For 7 films that contain gallium, the mean nearest-neighbour distance and surface energy were calculated with MACE-MPA-0 using MACE, and the results are given below.

```
crystal          crystal structure    film  mean nearest-neighbour distance (Å)  surface energy (J/m²)
Al5GaN6(10-10)                P31m   4.7 Å                                 1.84                   2.20
GaCuO2(11-20)             P6_3/mmc   7.4 Å                                 1.88                   0.91
GaBiO3(11-20)                  R3c   5.5 Å                                 1.96                   0.54
AlGaAsN(11-20)                P3m1   9.0 Å                                 2.03                   0.23
AlGa2SbAs2(100)              I-4m2   8.4 Å                                 2.50                   0.50
GaInAs2(100)                    C2  14.8 Å                                 2.53                   0.49
GaInTeSe(100)                   C2  12.7 Å                                 2.68                   0.10
```

For most crystals in the table, a higher surface energy is accompanied by a smaller mean nearest-neighbour distance. Against this tendency, the mean nearest-neighbour distance of AlGa2SbAs2(100) (2.50 Å) is larger than that of AlGaAsN(11-20) (2.03 Å), even though the surface energy of AlGa2SbAs2(100) (0.50 J/m²) is higher than that of AlGaAsN(11-20) (0.23 J/m²). The highest surface energy in the table is found for Al5GaN6(10-10) (2.20 J/m²), the lowest for GaInTeSe(100) (0.10 J/m²).